## Films with (0001) faces: calculated surface energy and minimum direct gap

This memo covers 13 films with (0001) faces. Their surface energy and minimum direct gap come from r2SCAN calculations run in the unnamed code and are given in the table that follows.

| crystal | crystal structure | film | surface energy (J/m²) | minimum direct gap (eV) |
|---|---|---|---|---|
| Si3N4(0001) | P6_3/m | 4.4 Å | 3.2 | 1.8 |
| GeO2(0001) | P3_221 | 19.0 Å | 0.8 | 4.3 |
| LiNbO3(0001) | R-3 | 4.7 Å | 0.3 | 4.6 |
| SnO2(0001) | P3_221 | 14.6 Å | 0.7 | 2.2 |
| InCu3O2(0001) | R-3m | 6.5 Å | 0.1 | 1.0 |
| SiO2(0001) | P3_221 | 7.3 Å | 2.6 | 4.4 |
| MgTiO3(0001) | R-3 | 9.2 Å | 1.2 | 4.1 |
| Sc2O3(0001) | R-3c | 7.2 Å | 1.4 | 5.5 |
| Sn3N4(0001) | P6_3/m | 6.9 Å | 1.8 | 0.6 |
| Y2O3(0001) | P-3m1 | 11.6 Å | 0.9 | 4.9 |
| Ge3N4(0001) | P6_3/m | 7.8 Å | 2.3 | 1.2 |
| GaInO3(0001) | R-3 | 14.1 Å | 1.3 | 2.4 |
| MgNiO3(0001) | R-3 | 4.5 Å | 1.2 | 1.9 |

The highest surface energy in the table belongs to Si3N4(0001), and the lowest surface energy belongs to InCu3O2(0001). Comparing the surface energy column with the minimum direct gap column, we find no clear pattern between the two. Averaged over the 10 crystals that contain oxygen, the surface energy is 1.1 J/m², compared with 2.4 J/m² for the remaining crystals.